For 16 crystals that contain zirconium, the density, formation energy and volume per atom given below were obtained from SevenNet-0 calculations performed with SevenNet. The values of the mean atomic mass derive from the formula of each crystal, not from the calculations.

```
crystal             density (g/cm³)  formation energy (eV/atom)  volume per atom (Å³)  mean atomic mass (u)
ZrTiO4 (Pc)                     5.0                     -3.2091                 11.34                  33.8
ZrTiH2 (Pmmm)                   5.1                     -0.3935                 11.44                  35.3
KZr2BiO6 (Pmm2)                 5.8                     -2.5898                 15.09                  52.7
ZrHfSn2O8 (I-4)                 7.5                     -2.5075                 11.78                  52.9
ZrHfTiMoSi8 (P2)                5.9                     -0.5629                 15.07                  53.2
ZrNb3N4 (Pm-3m)                 7.7                     -1.1140                 11.42                  53.2
ZrTaO4 (I4_1md)                 7.3                     -2.9712                 12.71                  56.0
Zr4HfN5 (Immm)                  8.4                     -1.7254                 12.18                  61.3
SrZrHfPbO6 (F-43m)              7.5                     -2.9068                 14.56                  66.1
ZrHfS4 (P-4m2)                  5.3                     -1.3907                 20.60                  66.3
Zr2TiPb3O9 (P3m1)               7.6                     -2.4157                 14.43                  66.4
Zr3TaGe2C2 (Cmm2)               6.4                     -0.2022                 20.22                  78.0
ZrHf2Pb3O9 (Cmmm)               9.2                     -2.5251                 14.59                  80.9
ZrAg (P4/nmm)                   8.0                     -0.1110                 20.54                  99.5
Zr4AlPb (P-6m2)                 7.5                     -0.2545                 22.17                  99.8
Zr2TaGe2 (P4/mbm)               9.1                     -0.6837                 18.62                 101.7
```

The largest volume per atom in the table is that of Zr4AlPb, at 22.17 Å³, whereas ZrTiO4, at 11.34 Å³, has the smallest. The data suggest that the mean atomic mass is generally higher in crystals whose volume per atom is larger.

One departure from the trend involves KZr2BiO6 and Zr4HfN5: KZr2BiO6 has the larger volume per atom of the two (15.09 Å³ versus 12.18 Å³) but the lower mean atomic mass (52.7 u versus 61.3 u). The trend is also broken by ZrHfTiMoSi8 relative to Zr2TiPb3O9: despite a larger volume per atom (15.07 Å³ versus 14.43 Å³), ZrHfTiMoSi8 shows a mean atomic mass of 53.2 u, which is lower than the 66.4 u of Zr2TiPb3O9. For the 7 crystals that contain oxygen, the mean volume per atom amounts to 13.50 Å³. The remaining crystals average 16.92 Å³.